### Crystals that contain oxygen and their calculated net spin moments per atom

Listed below are the net spin moments per atom of 7 crystals that contain oxygen. The numbers come from calculations with LDA+U as the method and GPAW as the code. The geometries come from a prior relaxation with PBE, a method other than the one used for the properties. The mean atomic mass is given for reference and is obtained from the formula alone.

```
crystal    structure  mean atomic mass (u)  net moment per atom (μB)
HfVO4          P-4m2                 48.90                     0.167
TiVO4         Pmc2_1                 27.13                     0.167
HfTiNi2O6         R3                 43.97                     0.400
Ni2CuO3       I4/mmm                 38.15                     0.636
Mn2SbAsO6        R3m                 40.26                     0.800
MgFeO2          R-3m                 28.04                     1.000
SrMn2O3         Cmmm                 40.92                     1.480
```

Mn2SbAsO6 and SrMn2O3 have nearly the same mean atomic mass, 40.26 u and 40.92 u, but clearly different net spin moment per atom: 0.800 μB against 1.480 μB. In these data the net spin moment per atom does not follow the mean atomic mass in any evident way.